### Band gaps of crystals of space group Imma that contain oxygen: calculated values

This exercise uses calculated data for 14 crystals of space group Imma that contain oxygen. The table gives band gaps, obtained with r2SCAN in VASP 6.6.1. Before these calculations, all structures had been relaxed with PBEsol. The mean atomic mass is not a calculated result. It follows directly from the chemical formula.

```
crystal    mean atomic mass (u)  band gap (eV)
LaAlO3                       43            4.3
SrZrO3                       45            4.2
BaZrO3                       55            3.8
La2HfTiO7                    56            3.6
MgGa2O4                      33            3.4
CdAl2O4                      33            2.8
LaTiNO2                      47            1.3
WO3                          58            1.0
TiCoCuO4                     33            0.6
SrNbO3                       46            0.0
NbO2                         42            0.0
SrRuO3                       47            0.0
MnFeNiO4                     33            0.0
ZnNi2O4                      35            0.0
```

Plotting the mean atomic mass against the band gap would give a scattered picture. In this table the two show no clear connection. Consider only the 3 crystals that contain lanthanum. Their mean band gap comes to 3.1 eV. The remaining crystals give a mean of 1.4 eV.